# Results for arsenic-doped crystals that contain phosphorus, gap between filled and empty levels and substitution energy

The table lists the gap between filled and empty levels and substitution energy of 6 arsenic-doped crystals that contain phosphorus. All values were calculated with PBE in GPAW.

| crystal | crystal structure | defect | gap between filled and empty levels (eV) | substitution energy (eV) |
|---|---|---|---|---|
| AlIn5P6 | Pm | As-doped, cell of 24 atoms | 0.63 | 0.097 |
| AlIn2P3 | P3m1 | As-doped, cell of 24 atoms | 0.92 | 0.146 |
| P | – | As-doped, sheet, cell of 32 atoms | 0.93 | 0.132 |
| BP | I-4m2 | As-doped, +1.6% biaxial strain in the (001) plane, cell of 32 atoms | 1.02 | 0.823 |
| AlP | zinc blende | As-doped, cell of 32 atoms | 1.55 | 0.347 |
| SiP | – | As-doped, sheet, cell of 36 atoms | 1.85 | 0.190 |

The gap between filled and empty levels ranges from 0.63 eV for As-doped AlIn5P6 to 1.85 eV for As-doped SiP. On the whole, the gap between filled and empty levels is larger in crystals whose substitution energy is higher. The trend is not without exceptions. Against this tendency, the gap between filled and empty levels of As-doped BP (1.02 eV) is smaller than that of As-doped SiP (1.85 eV), although As-doped BP has a higher substitution energy (0.823 eV against 0.190 eV). The defect energies are for neutral defects, with atoms exchanged with the pure elements.